## Computed values for crystals that contain magnesium: effective hole mass and mean nearest-neighbour distance

We look at 11 crystals that contain magnesium in this table. The columns hold the effective hole mass and mean nearest-neighbour distance. Every value was calculated with VASP 6.6.1 using PBE.

```
crystal,structure,hole mass (mₑ),mean nearest-neighbour distance (Å)
Mg5ZnO6,P31m,1.113,1.9885
Mg5ZnO6,C2/m,1.711,2.1211
Mg3PbF8,Pm-3m,1.997,2.2609
Mg2Zn2SeS3,Cm,0.485,2.4034
Mg5Se2S3,R3m,0.759,2.4898
Mg2Cd2TeS3,P3m1,0.280,2.5366
Mg3Cd3TeSe2S3,P31m,0.469,2.5411
LiMgP,Pnma,0.333,2.5494
MgSnTeSe,P3m1,0.215,2.7506
MgTe,zinc blende,0.417,2.8180
Mg3PbTe2Se2,R3m,0.358,2.8896
```

Now compare mean nearest-neighbour distance and effective hole mass. Crystals with a larger mean nearest-neighbour distance mostly have a smaller effective hole mass. This is a tendency, not a strict rule. Not every pair follows the trend. For MgTe the mean nearest-neighbour distance is 2.8180 Å and the effective hole mass is 0.417 mₑ. For Mg2Cd2TeS3 they are 2.5366 Å and 0.280 mₑ. So MgTe has the larger mean nearest-neighbour distance, but its effective hole mass is larger.